# Table of mean nearest-neighbour distance, minimum optical phonon frequency and maximum zone-centre phonon frequency without LO shift for crystals of three elements

Please find below the mean nearest-neighbour distance, minimum optical phonon frequency and maximum zone-centre phonon frequency without LO shift of 11 crystals of three elements, which I calculated with PET-OMAD-S in UPET 0.3.1.

| crystal | mean nearest-neighbour distance (Å) | min. optical phonon at Γ (cm⁻¹) | max. phonon at Γ, no LO shift (cm⁻¹) |
|---|---|---|---|
| WMoO6 (Cmmm) | 1.8992 | -280.73 | 985 |
| ZrSi7C8 (Pm) | 1.8987 | 107.23 | 884 |
| GaAuO2 (R-3m) | 2.0166 | 99.70 | 642 |
| TiNbN (Pmn2_1) | 2.0823 | 128.74 | 575 |
| Li6GaCu (P-6m2) | 2.6871 | 69.69 | 428 |
| AlIn4P5 (Cm) | 2.4725 | 60.52 | 406 |
| LiPd2As (Heusler) | 2.6179 | 99.26 | 376 |
| Hf2AlGa (Cmmm) | 2.9218 | 55.04 | 315 |
| ScTaGa2 (Pmm2) | 2.7920 | 31.90 | 265 |
| Ga4In3As7 (R3m) | 2.4993 | 26.50 | 257 |
| CuIrMo2 (Pmm2) | 2.6745 | 91.07 | 244 |

Of the crystals in the table, Hf2AlGa has the largest mean nearest-neighbour distance, at 2.9218 Å, and ZrSi7C8 has the smallest mean nearest-neighbour distance, at 1.8987 Å. There is a general tendency for the maximum zone-centre phonon frequency without LO shift to be lower where the mean nearest-neighbour distance is larger. An exception can be seen in Li6GaCu, whose mean nearest-neighbour distance (2.6871 Å) is larger than that of Ga4In3As7 (2.4993 Å), while its maximum zone-centre phonon frequency without LO shift (428 cm⁻¹) is higher than that of Ga4In3As7 (257 cm⁻¹). The tendency does not hold for Hf2AlGa and CuIrMo2 either. Of these two, Hf2AlGa has the larger mean nearest-neighbour distance (2.9218 Å versus 2.6745 Å), and yet its maximum zone-centre phonon frequency without LO shift of 315 cm⁻¹ is higher than that of CuIrMo2, which is 244 cm⁻¹.

Where the table gives a phonon frequency below zero, this represents an imaginary frequency. The corresponding structure is therefore not stable in this form.